Calculated c-axis phonon-limited resistivity at 300 K, formation energy and lattice parameter c across crystals of space group P-62m that contain nickel

For 7 crystals of space group P-62m that contain nickel, the table gives the c-axis phonon-limited resistivity at 300 K, formation energy and lattice parameter c that the unnamed code yields at the r2SCAN level. The mean atomic mass does not come from the calculations but follows from the formula.

```
crystal      c-axis phonon-limited resistivity at 300 K (μΩ cm)  formation energy (eV/atom)  mean atomic mass (u)  c (Å)
Ni2Si                                                     10.14                     -0.5270                    48  2.754
Al2Ni                                                     18.82                     -0.4457                    38  2.871
Ni2Ge                                                     13.09                     -0.2545                    63  2.932
ScNiGe                                                    17.92                     -0.8136                    59  3.931
Zr3Al3NiCu2                                               28.70                     -0.5766                    60  3.973
Sc3Al3Ga2Ni                                               31.76                     -0.7542                    46  4.032
NiRu2                                                     21.17                      0.1342                    87  4.154
```

- Where the c-axis phonon-limited resistivity at 300 K is higher, the lattice parameter c is usually larger too.
- Al2Ni and Ni2Ge run against this tendency: Al2Ni has the higher c-axis phonon-limited resistivity at 300 K of the two (18.82 μΩ cm against 13.09 μΩ cm), yet its lattice parameter c, 2.871 Å, is smaller than that of Ni2Ge, 2.932 Å.
- The 3 crystals that contain aluminium have a mean c-axis phonon-limited resistivity at 300 K of 26.43 μΩ cm, the others one of 15.58 μΩ cm.